For 17 crystals of space group Pnma that contain oxygen, the mean nearest-neighbour distance, band gap and density were calculated with r2SCAN in VASP 6.6.1 and are given below.

```
crystal  mean nearest-neighbour distance (Å)  band gap (eV)  density (g/cm³)
CaRuO3                                 2.055          0.000              5.5
InPO4                                  1.621          3.739              4.7
GaInO3                                 2.018          2.446              7.3
In2O3                                  2.139          0.853              7.8
PbZrO3                                 2.194          3.150              8.1
LaYO3                                  2.276          5.033              6.0
GaPO4                                  1.587          4.615              4.3
LiV2O5                                 1.732          0.725              3.3
AlPO4                                  1.572          6.562              3.4
CaZrO3                                 2.111          2.842              4.3
Ba2CdO3                                2.417          2.433              6.6
SrHfO3                                 2.167          4.763              7.7
La2TiO5                                2.074          3.840              5.4
Li3PO4                                 1.682          6.790              2.5
InBiO3                                 2.187          2.987              9.0
HfO2                                   2.128          3.944             11.9
LiScO2                                 1.994          4.847              3.0
```

Crystals with a larger mean nearest-neighbour distance tend to have a higher density as well. The trend does not hold for Ba2CdO3 compared with HfO2. With a mean nearest-neighbour distance of 2.417 Å against 2.128 Å, Ba2CdO3 still has the lower density, 6.6 g/cm³ against 11.9 g/cm³. Likewise, LaYO3 has a larger mean nearest-neighbour distance than In2O3 (2.276 Å vs. 2.139 Å) but the lower density of the two (6.0 g/cm³ vs. 7.8 g/cm³). GaInO3 and LiScO2 have nearly the same mean nearest-neighbour distance (2.018 Å and 1.994 Å) but clearly different densities (7.3 g/cm³ and 3.0 g/cm³). Within one group, the mean nearest-neighbour distance rises with each heavier member of the series AlPO4 1.572 Å, GaPO4 1.587 Å, InPO4 1.621 Å. In the table, AlPO4 has the smallest mean nearest-neighbour distance, 1.572 Å, and Ba2CdO3 the largest, 2.417 Å.